What follows are calculated densities of states near the Fermi level for 12 crystals of space group Pm. I did the calculations in VASP 6.6.1 at the rSCAN level. The crystal structures I started from were relaxed with r2SCAN. I added the mean atomic mass for comparison, but it comes straight from the formula rather than from the calculations.

```
crystal,mean atomic mass (u),DOS within 0.2 eV of the Fermi level (states/eV per atom)
CoNi3Si2Ge2,54.56,0.289
Ni3Au3Sn2,125.55,0.496
PdPtSiGe,100.55,0.247
NiPtIr2Si4,93.82,0.218
Ti3PtSi4,56.38,0.568
Ti2V2Si3Ge,44.31,0.643
Ni2PdPtSiGe3,83.11,0.315
Si5C3,22.06,0.122
Al2Ga2SbN3,44.65,0.089
Co4SiGe3,60.21,0.700
Ta2AlCN2,71.48,0.329
Ta2NbCN2,82.47,0.211
```

The density of states near the Fermi level ranges from 0.089 states/eV per atom for Al2Ga2SbN3 up to 0.700 states/eV per atom for Co4SiGe3. There is no pattern I can make out linking mean atomic mass to density of states near the Fermi level for these crystals. I find almost equal mean atomic masses for Ti2V2Si3Ge and Al2Ga2SbN3, 44.31 u and 44.65 u, yet the density of states near the Fermi level is 0.643 states/eV per atom for one and 0.089 states/eV per atom for the other. Among the 3 crystals that contain nitrogen, the mean density of states near the Fermi level is 0.210 states/eV per atom, compared with 0.400 states/eV per atom for the remaining ones.